This table gives density of states near the Fermi level and Fermi velocity for 12 crystals with the rock-salt structure. None of these values are measured. They come from PBEsol calculations carried out in FLEUR. We took the structures as relaxed with r2SCAN and did not relax them again. Unlike the other columns, the mean atomic mass follows from the chemical formula and needs no calculation.

<table>
<tr><th>crystal</th><th>DOS within 0.2 eV of the Fermi level (states/eV per atom)</th><th>mean Fermi velocity (×10⁵ m/s)</th><th>mean atomic mass (u)</th></tr>
<tr><td>InSb</td><td>0.64</td><td>9.8</td><td>118.3</td></tr>
<tr><td>TaC</td><td>0.32</td><td>9.5</td><td>96.5</td></tr>
<tr><td>YS</td><td>0.46</td><td>8.7</td><td>60.5</td></tr>
<tr><td>GaP</td><td>0.54</td><td>8.3</td><td>50.3</td></tr>
<tr><td>NbC</td><td>0.37</td><td>8.0</td><td>52.5</td></tr>
<tr><td>HgTe</td><td>0.61</td><td>8.0</td><td>164.1</td></tr>
<tr><td>InC</td><td>0.52</td><td>7.8</td><td>63.4</td></tr>
<tr><td>ZrS</td><td>0.68</td><td>7.6</td><td>61.6</td></tr>
<tr><td>AlAs</td><td>0.40</td><td>7.5</td><td>51.0</td></tr>
<tr><td>ScBi</td><td>0.20</td><td>6.1</td><td>127.0</td></tr>
<tr><td>VC</td><td>0.56</td><td>4.7</td><td>31.5</td></tr>
<tr><td>VN</td><td>0.82</td><td>4.4</td><td>32.5</td></tr>
</table>

The density of states near the Fermi level is highest for VN (0.82 states/eV per atom) and lowest for ScBi (0.20 states/eV per atom). The density of states near the Fermi level and the mean atomic mass do not appear to be related in any clear way for these crystals. Down the group, the density of states near the Fermi level falls steadily: VC 0.56 states/eV per atom, NbC 0.37 states/eV per atom, TaC 0.32 states/eV per atom.